Calculated gap between filled and empty levels and maximum atomic spin moment of point defects in crystals that contain zirconium

Listed below are the gap between filled and empty levels and maximum atomic spin moment of 9 point defects in crystals that contain zirconium. All values were calculated with PBE in SIESTA. Before the calculations, each structure was relaxed with r2SCAN.

| crystal | crystal structure | defect | gap between filled and empty levels (eV) | max. spin moment of an atom (μB) |
|---|---|---|---|---|
| Ba3Zr2O7 | I4/mmm | O vacancy (site 2 of 3), cell of 23 atoms | 0.000 | 0.02 |
| ZrO2 | P4_2/nmc | 6.25% P | 0.321 | 0.41 |
| ZrSn3S8 | R-3m | P-doped, cell of 24 atoms | 0.054 | 0.48 |
| Zr2HfTiO8 | I-42m | N-doped, cell of 24 atoms | 0.378 | 0.55 |
| ZrHfO4 | I4_1/a | 12.5% N | 0.599 | 0.68 |
| ZrHfGe2O8 | I-4 | Ge vacancy (site 2 of 2), cell of 23 atoms | 0.492 | 0.72 |
| ZrHf3O8 | Pmm2 | Hf vacancy (site 1 of 2), cell of 23 atoms | 0.055 | 0.75 |
| ZrCoBi | half-Heusler | Zr-on-Co antisite, cell of 24 atoms | 0.000 | 1.06 |
| ZrTi3O8 | Pm | Ti interstitial, cell of 25 atoms | 0.035 | 1.12 |

The mean gap between filled and empty levels is 0.381 eV for the 4 crystals that contain hafnium and 0.082 eV for the others. The gap between filled and empty levels and the maximum atomic spin moment show no clear relation in this table.